Calculations with WC in GPAW 26.7.0 gave the ionisation energy, electron affinity and band gap listed here. The table holds 14 single layers. The atomic positions and cells were first relaxed with PBE.

| crystal | ionisation energy (eV) | electron affinity (eV) | band gap (eV) |
|---|---|---|---|
| H3ClO | 7.47 | 0.333 | 7.14 |
| H3BrO | 7.10 | 0.596 | 6.50 |
| ZnCdCl4 | 7.96 | 3.899 | 4.06 |
| PbO | 4.59 | 2.063 | 2.52 |
| PtS2 | 6.36 | 4.648 | 1.71 |
| MoS2 | 5.98 | 4.335 | 1.64 |
| MoSe2 | 5.38 | 3.943 | 1.44 |
| CrSiS3 | 5.88 | 4.965 | 0.91 |
| CrSiTeS2 | 5.54 | 4.642 | 0.90 |
| ZrHf2SeS5 | 6.16 | 5.303 | 0.86 |
| MnPtS4 | 6.19 | 5.573 | 0.62 |
| MnPtSe2S2 | 5.63 | 5.244 | 0.39 |
| Hf2TiSe2S4 | 5.79 | 5.471 | 0.32 |
| MnPtSe4 | 5.32 | 5.073 | 0.25 |

H3ClO has the largest band gap, at 7.14 eV. MnPtSe4 has the smallest, at 0.25 eV. Compare band gap and electron affinity. In most cases, the crystal with the larger band gap has the smaller electron affinity. The tendency does not hold for MnPtS4 and MnPtSe4. The band gap is 0.62 eV for MnPtS4 and 0.25 eV for MnPtSe4. The electron affinity is 5.573 eV for MnPtS4 and 5.073 eV for MnPtSe4, so larger for MnPtS4. The same happens with PtS2 and MoSe2. Here PtS2 has a larger band gap of 1.71 eV, while MoSe2 has 1.44 eV. Still, the electron affinity of PtS2 is larger: 4.648 eV, compared with 3.943 eV for MoSe2. Consider the 3 crystals that contain oxygen. On average their band gap is 5.39 eV. The remaining crystals average 1.19 eV.